Crystals that contain vanadium compared by transverse speed of sound and Poisson's ratio

The table below lists the transverse speed of sound and Poisson's ratio of 16 crystals that contain vanadium, all calculated with PBEsol in the unnamed plane-wave code.

```
crystal     structure  transverse speed of sound (km/s)  Poisson's ratio
Ta5V             Cmmm                               2.0            0.359
ZrVMo2           P2/m                               2.4            0.378
VPt3       Cu3Au type                               2.6            0.303
VWN               R3m                               2.8            0.357
V7Cu            Im-3m                               2.8            0.370
V5Ir             Cmmm                               3.1            0.331
ZrTiV2O8           P1                               3.2            0.376
V3Cu            Pm-3n                               3.4            0.319
Ti2VMoN2         Imm2                               3.9            0.298
VWC2             Pmm2                               4.3            0.254
HfTi2VN4         Pmm2                               4.3            0.281
NbV2C            Cmcm                               4.5            0.255
Ti2Ta2VC5        R-3m                               4.8            0.211
VMo2N3            R32                               5.2            0.246
TiV2Si6          C222                               5.7            0.171
V3MoN4          P-6m2                               6.2            0.200
```

- Of all the crystals in the table, ZrVMo2 has the highest Poisson's ratio, at 0.378, and TiV2Si6 has the lowest, at 0.171.
- Crystals with a higher transverse speed of sound tend to have a lower Poisson's ratio.
- Compare ZrTiV2O8 and VPt3: the transverse speed of sound is higher for ZrTiV2O8 (3.2 km/s, against 2.6 km/s), while the Poisson's ratio is higher (0.376, against 0.303).
- On average, the Poisson's ratio is 0.240 for the 3 crystals that contain carbon and 0.307 for the remaining ones.